# Mean nearest-neighbour distance and density of crystals of space group R-3m

Using CP2K at the PBE level, we have calculated the mean nearest-neighbour distance and density of 18 crystals of space group R-3m, and the table below sets them side by side. Unlike the other columns, the mean atomic mass is not calculated but simply read off from the formula.

```
crystal    mean nearest-neighbour distance (Å)  density (g/cm³)  mean atomic mass (u)
Pb2PF                                   2.8614             8.18                116.09
CaGa2As2                                2.6242             4.57                 65.87
Na2Li2SeO                               2.4350             2.35                 25.81
Ge2Sn3                                  2.6922             5.25                100.28
CaGa2P2                                 2.5553             3.70                 48.29
LaTaP2Cl2                               2.6086             5.34                 75.45
TaCuN2                                  1.9320             9.04                 68.13
CuRu                                    2.6523            10.34                 82.31
SrAu4P2                                 2.6640            10.90                133.92
Hf3Sn3N8                                2.1473             8.76                 71.69
Ni2SeS                                  2.3859             6.60                 57.10
B13C2                                   1.6392             2.44                 10.97
Al3Cu                                   2.6647             3.95                 36.12
CaGa2Sb2                                2.7490             4.81                 84.61
YNbC2                                   2.3162             6.47                 51.46
Al3NO3                                  1.8643             3.64                 20.42
Y4Te2Se                                 3.0088             5.62                 98.54
Ti3W                                    2.7780             8.21                 81.86
```

Of the crystals in the table, Y4Te2Se has the largest mean nearest-neighbour distance, 3.0088 Å, and B13C2 the smallest, 1.6392 Å. On the whole, crystals with a higher mean atomic mass also tend to have a larger mean nearest-neighbour distance, although the trend is not without exceptions. Looking closely, Hf3Sn3N8 and Al3Cu do not fit the pattern. The mean atomic mass is 71.69 u for Hf3Sn3N8 and 36.12 u for Al3Cu, while the mean nearest-neighbour distance is 2.1473 Å for Hf3Sn3N8 and 2.6647 Å for Al3Cu, so the mean nearest-neighbour distance of Hf3Sn3N8 is smaller. We see the same kind of departure in TaCuN2 and Na2Li2SeO. Of the two, TaCuN2 has the higher mean atomic mass, with 68.13 u against 25.81 u for Na2Li2SeO, and yet the mean nearest-neighbour distance of TaCuN2, 1.9320 Å, is smaller than that of Na2Li2SeO, 2.4350 Å.